## Table of volume per atom and density for crystals of space group Pmmm that contain germanium

This table gives calculated volume per atom and density for 11 crystals of space group Pmmm that contain germanium. The method is PBE, and the program is the unnamed code. The mean atomic mass in the table follows from the formula alone and needs no calculation.

\begin{tabular}{lrrr}
\hline
crystal & volume per atom (Å³) & density (g/cm³) & mean atomic mass (u) \\
\hline
Ge3SnSe4 & 23.9 & 5.675 & 81.56 \\
Si2Ge3 & 19.8 & 4.604 & 54.81 \\
Ti2RuGe5 & 27.9 & 4.160 & 69.99 \\
TiMo3Ge8 & 15.6 & 8.148 & 76.40 \\
GeB2C3 & 16.8 & 2.145 & 21.71 \\
Ge5Sn & 21.2 & 6.293 & 80.31 \\
Ge & 22.2 & 5.428 & 72.63 \\
GeSbTe3 & 30.9 & 6.203 & 115.44 \\
Si3Ge & 16.1 & 4.048 & 39.22 \\
Sc2GeSe & 34.3 & 2.919 & 60.38 \\
Si5Ge & 15.6 & 3.787 & 35.51 \\
\hline
\end{tabular}

In general, the density is higher where the mean atomic mass is higher, though not in every case. The tendency does not hold for Ge3SnSe4 and TiMo3Ge8. The mean atomic mass of Ge3SnSe4 is higher (81.56 u against 76.40 u), but its density is lower (5.675 g/cm³ against 8.148 g/cm³). Why is Ge3SnSe4 the less dense crystal despite its heavier atoms? Its atoms take up more room, 23.9 Å³ per atom compared with 15.6 Å³ for TiMo3Ge8. Since density is mean atomic mass divided by volume per atom, this accounts for the difference. The density ranges from 2.145 g/cm³ for GeB2C3 to 8.148 g/cm³ for TiMo3Ge8.